# Calculated work function, density of states near the Fermi level and surface energy of films that contain arsenic

The following table summarizes the work function, density of states near the Fermi level and surface energy of 12 films that contain arsenic, as calculated with Quantum ESPRESSO at the PBEsol level.

```
crystal          crystal structure    film  work function (eV)  DOS within 0.2 eV of the Fermi level (states/eV per atom)  surface energy (J/m²)
CdGeAsP(11-20)                 R3m   6.2 Å                 5.1                                                      0.318                   0.54
AlGa2Sb2As(100)              I-4m2   5.3 Å                 4.4                                                      0.330                   0.28
SrCu2As2(101)               I4/mmm  11.6 Å                 4.7                                                      0.375                   0.77
SrNiCuAs2(100)               I-4m2   8.3 Å                 3.8                                                      0.442                   0.96
Al2SbAs(010)                    Cm  10.6 Å                 4.4                                                      0.452                   0.58
TaNbAsP(100)                  Imm2  11.8 Å                 4.8                                                      0.454                   2.69
Ga2AsN(110)                   C2/m   6.8 Å                 4.4                                                      0.464                   0.98
BaNi2As2(001)                 C2/m   3.9 Å                 4.4                                                      0.465                   0.77
CsZr2As2(100)               I4/mmm   9.1 Å                 3.5                                                      0.652                   0.97
CaCoNiAs2(100)               I-4m2   8.0 Å                 4.3                                                      0.653                   1.12
SrRu2As2(100)               I4/mmm   8.3 Å                 4.1                                                      0.769                   1.58
Co2W2BAs(100)               Pmn2_1   5.1 Å                 4.8                                                      0.898                   2.86
```

A tendency for the density of states near the Fermi level to be higher in crystals whose surface energy is higher can be seen in the table. Contrary to this tendency, TaNbAsP(100) has a higher surface energy than CsZr2As2(100) (2.69 J/m² against 0.97 J/m²), while its density of states near the Fermi level is lower (0.454 states/eV per atom against 0.652 states/eV per atom). The highest density of states near the Fermi level in the table is found for Co2W2BAs(100) (0.898 states/eV per atom), and the lowest for CdGeAsP(11-20) (0.318 states/eV per atom).